For 10 crystals that contain oxygen, we calculated degree of spin polarisation near the Fermi level and net spin moment per atom with vdW-DF-cx in SIESTA 5.4.2. The results are in the table. Geometries were taken from an earlier relaxation with PBEsol. Mean atomic masses come from the formulas, not from the calculations.

| crystal | structure | degree of spin polarisation (%) | net moment per atom (μB) | mean atomic mass (u) |
|---|---|---|---|---|
| Fe2O3 | R-3c | 99.07 | 0.402 | 31.9 |
| VO2 | P4_2/mnm | 86.92 | 0.332 | 27.6 |
| NbVO4 | Cmmm | 82.07 | 0.300 | 34.6 |
| CaTi3O6 | P4/mmm | 72.85 | 0.189 | 28.0 |
| Ca2FePbO6 | I4/m | 58.07 | 0.248 | 43.9 |
| KLaHfRuO6 | F-43m | 53.79 | 0.188 | 55.4 |
| KLaZrRuO6 | F-43m | 49.53 | 0.187 | 46.6 |
| Sr2FePbO6 | I4/m | 46.09 | 0.315 | 53.4 |
| FeRuBi2O6 | R3 | 30.90 | 0.375 | 67.1 |
| Sr2RhO4 | I4/mmm | 11.14 | 0.068 | 48.9 |

The degree of spin polarisation near the Fermi level and the mean atomic mass mostly run against each other: a higher degree of spin polarisation near the Fermi level usually means a lower mean atomic mass. Not all crystals follow this. KLaHfRuO6 has a higher degree of spin polarisation near the Fermi level than Sr2RhO4, 53.79 % against 11.14 %. Its mean atomic mass, 55.4 u, is still higher than the 48.9 u of Sr2RhO4.